Calculated density and volume per atom of crystals that contain nitrogen

Unnamed-code calculations with r2SCAN gave the density and volume per atom of the 11 crystals that contain nitrogen in the table.

```
crystal             density (g/cm³)  volume per atom (Å³)
ScAl2BN4 (P3m1)               3.338                  10.3
Ti4CN2 (I4/mmm)               4.995                  11.0
B4As3N (P-43m)                5.086                  11.5
Ge5SnN8 (Pm)                  5.418                  13.0
In4As2PN (P1)                 5.637                  24.1
ZnGa2SnN4 (I-42m)             6.368                  12.4
Lu3Si5N9O (Pbcm)              6.443                  11.6
ThBrN (P4/nmm)                8.019                  22.5
LaHo3N4 (Pm-3m)               9.234                  15.5
Hf2Ta3NbN6 (P-6m2)           13.666                  10.9
TaW2CN2 (P-6m2)              15.617                  10.4
```

In4As2PN has the largest volume per atom in the table (24.1 Å³), and ScAl2BN4 has the smallest volume per atom (10.3 Å³). The table shows no clear relation between volume per atom and density. To obtain the density in g/cm³, divide the mean atomic mass in u by the volume per atom in Å³ and multiply by 1.6605. Ti4CN2 and Hf2Ta3NbN6 have nearly the same volume per atom (11.0 Å³ and 10.9 Å³) but clearly different densities (4.995 g/cm³ and 13.666 g/cm³).

Calculations of this kind do not show whether all of these crystals can be made. Some exist only on paper.